**Table of density of states near the Fermi level, distance to the site's neighbours and change in volume per atom for a set of point defects in crystals that contain molybdenum**

This report covers 11 point defects in crystals that contain molybdenum. Their density of states near the Fermi level, distance to the site's neighbours and change in volume per atom were obtained from r2SCAN calculations carried out in VASP 6.6.1 and are given in the following table.

| crystal | crystal structure | defect | DOS within 0.4 eV of the Fermi level (states/eV per atom) | mean distance to neighbours (Å) | change in volume (%) |
|---|---|---|---|---|---|
| TaMo5 | Cmmm | 20% Pb | 0.791 | 2.866 | 7.247 |
| TiMo7 | Cmmm | 14.3% Nb | 0.620 | 2.749 | 1.579 |
| Mo | bcc | Ag-doped, cell of 32 atoms | 0.618 | 2.799 | 0.284 |
| WMo2 | CdI2 type | 25% Zr | 0.492 | 2.794 | 2.383 |
| Mo3Ge | Pm-3n | 25% Al | 0.477 | 2.765 | 0.118 |
| MoSiC2 | P6_3mc | 25% N | 0.475 | 1.941 | -3.336 |
| Nb2MoCN2 | P-6m2 | Ru-doped, cell of 24 atoms | 0.367 | 2.291 | 0.506 |
| W3MoSi6Ge2 | Imm2 | 16.7% Zn | 0.314 | 2.661 | 1.193 |
| Ta2Mo2CN3 | P3m1 | 25% W | 0.311 | 2.211 | -0.011 |
| Ta2WMoSi8 | Cmm2 | 25% Nb | 0.231 | 2.655 | 0.062 |
| Al5CuWMo | P4/mmm | Mn-doped, cell of 32 atoms | 0.168 | 2.653 | -0.684 |

The table shows a tendency for change in volume per atom and distance to the site's neighbours to increase together, though not without exceptions. The comparison of TiMo7 with 14.3% Nb with Ag-doped Mo runs against this tendency. Although the change in volume per atom of TiMo7 with 14.3% Nb is larger, at 1.579 % compared with 0.284 %, its distance to the site's neighbours of 2.749 Å is smaller than the 2.799 Å of Ag-doped Mo.